### Calculated ionisation energy, electron affinity and minimum direct gap of films with (010) faces

The table lists the ionisation energy, electron affinity and minimum direct gap of 13 films with (010) faces. All values were calculated with HSEsol in VASP. The structures used here come from an earlier relaxation with PBEsol.

```
crystal                crystal structure                    film  ionisation energy (eV)  electron affinity (eV)  minimum direct gap (eV)
Y2ScGaN4(010)                         Cm                   8.1 Å                     4.0                   2.571                    1.441
Sn2Sb2Te5(010)                        Cm                  12.4 Å                     4.9                   4.033                    0.920
Ge4SnTe5(010)                         Cm                   8.4 Å                     4.8                   3.978                    1.059
RuP2(010)                           Pnnm                  11.7 Å                     6.0                   4.896                    1.226
V2CdO6(010)                         C2/m                   7.1 Å                     8.1                   4.450                    3.647
AlGa2SbAs2(010)                     Imm2                   4.1 Å                     5.4                   3.656                    1.785
SiGeN2O(010)                          Cm                   8.9 Å                     7.5                   4.157                    3.453
GaIn2As3(010)                         Cc                  19.0 Å                     5.3                   4.203                    1.104
Si5Ge(010)                          Imm2        11.6 Å, H-capped                     5.0                   3.486                    1.511
In3Sb2P(010)                        Imm2                  13.4 Å                     5.0                   4.033                    0.973
PbTe(010)                              –  8 Å, Te at the surface                     5.1                   4.116                    0.934
Sc5Al5In10As4N16(010)                  –  8 Å, As at the surface                     6.1                   4.229                    1.897
HfO2(010)                       P2_12_12                   7.7 Å                     4.8                   1.571                    3.216
```

RuP2(010) has the largest electron affinity in the table, at 4.896 eV. HfO2(010) has the smallest, at 1.571 eV. In most pairs of crystals, the one with the larger electron affinity also has the higher ionisation energy. Sn2Sb2Te5(010) and AlGa2SbAs2(010) break the tendency. With 4.033 eV, the electron affinity of Sn2Sb2Te5(010) is larger than the 3.656 eV of AlGa2SbAs2(010). Its ionisation energy, 4.9 eV, is lower than the 5.4 eV of AlGa2SbAs2(010). SiGeN2O(010) and GaIn2As3(010) have nearly the same electron affinity, 4.157 eV and 4.203 eV. Their ionisation energy differs clearly, 7.5 eV against 5.3 eV.